## Computed elastic constant C11 and lattice parameter a for crystals of the CdI2 type

For each of 6 crystals of the CdI2 type, the table shows the elastic constant C11 and lattice parameter a. These are calculated values (PBE+D3(BJ), Quantum ESPRESSO).

| crystal | C11 (GPa) | a (Å) |
|---|---|---|
| MgI2 | 49.4 | 4.12 |
| MgBr2 | 60.8 | 3.82 |
| MgCl2 | 72.3 | 3.62 |
| SnSe2 | 102.3 | 3.84 |
| SnS2 | 127.2 | 3.67 |
| SnO2 | 285.7 | 3.22 |

As a rule, a higher elastic constant C11 comes with a smaller lattice parameter a here, with some exceptions. SnSe2 and MgBr2 are an exception. SnSe2 has a higher elastic constant C11 than MgBr2 (102.3 GPa and 60.8 GPa), but a larger lattice parameter a (3.84 Å and 3.82 Å). Along MgCl2 3.62 Å, MgBr2 3.82 Å, MgI2 4.12 Å, where only one element changes down its group, the lattice parameter a climbs step by step.